Calculated formation energy and mean nearest-neighbour distance of crystals that contain germanium

For 6 crystals that contain germanium, the table gives the formation energy and mean nearest-neighbour distance. These are calculated values, obtained with PET-OMat-S+D3(BJ) in UPET. The mean atomic mass is fixed by the composition, so it is given here without any calculation.

```json
[
  {"crystal": "Ge2SnN4 (P2_1/m)", "formation energy (eV/atom)": -0.05, "mean atomic mass (u)": 46, "mean nearest-neighbour distance (Å)": 1.872},
  {"crystal": "HfGeSn4N8 (Pm)", "formation energy (eV/atom)": -0.16, "mean atomic mass (u)": 60, "mean nearest-neighbour distance (Å)": 1.984},
  {"crystal": "GeSeS (Pc)", "formation energy (eV/atom)": -0.33, "mean atomic mass (u)": 61, "mean nearest-neighbour distance (Å)": 2.291},
  {"crystal": "Cd4GeS6 (Cc)", "formation energy (eV/atom)": -0.63, "mean atomic mass (u)": 65, "mean nearest-neighbour distance (Å)": 2.389},
  {"crystal": "Ge2Sn2SeS7 (P3m1)", "formation energy (eV/atom)": -0.39, "mean atomic mass (u)": 57, "mean nearest-neighbour distance (Å)": 2.518},
  {"crystal": "Rb2GeSnIBr5 (Pmmm)", "formation energy (eV/atom)": -1.33, "mean atomic mass (u)": 89, "mean nearest-neighbour distance (Å)": 3.050}
]
```

If we compare two crystals, the one with the higher formation energy will in most cases have the smaller mean nearest-neighbour distance. Ge2Sn2SeS7 and Cd4GeS6 go against the tendency. Although the formation energy of Ge2Sn2SeS7 is higher (-0.39 eV/atom versus -0.63 eV/atom), its mean nearest-neighbour distance is larger than that of Cd4GeS6 (2.518 Å versus 2.389 Å). Calculations of this kind do not tell us whether all of these crystals can actually be made. Some of them exist only on paper.